### Band gap and effective hole mass for crystals that contain carbon

The table lists the band gap and effective hole mass of 9 crystals that contain carbon, calculated with PW91 in GPAW. Structures had been relaxed with PBE before these calculations.

\begin{tabular}{lrrr}
\hline
crystal & structure & band gap (eV) & hole mass (mₑ) \\
\hline
ZnCO3 & R-3c & 3.6 & 1.74 \\
Si2GeSn3C6 & Cm & 1.1 & 0.36 \\
Si5SnC6 & P3m1 & 0.8 & 0.62 \\
CaCO3 & R-3c & 5.0 & 2.72 \\
MgCO3 & R-3c & 5.0 & 3.64 \\
Si7SnC8 & P3m1 & 0.9 & 0.62 \\
CaCN2 & R-3m & 3.6 & 0.88 \\
CdCO3 & R-3c & 2.6 & 1.80 \\
Na2LiC3N3O3 & Cm & 4.6 & 2.56 \\
\hline
\end{tabular}

Averaged over the 3 crystals that contain silicon, the band gap is 0.9 eV. Over the others it is 4.1 eV. The effective hole mass mostly follows the band gap, being larger in crystals whose band gap is larger. Si2GeSn3C6 and Si5SnC6 run against the tendency. Si2GeSn3C6 has the larger band gap, 1.1 eV against 0.8 eV, yet the smaller effective hole mass, 0.36 mₑ against 0.62 mₑ. Band gaps calculated with PW91 are usually smaller than measured ones.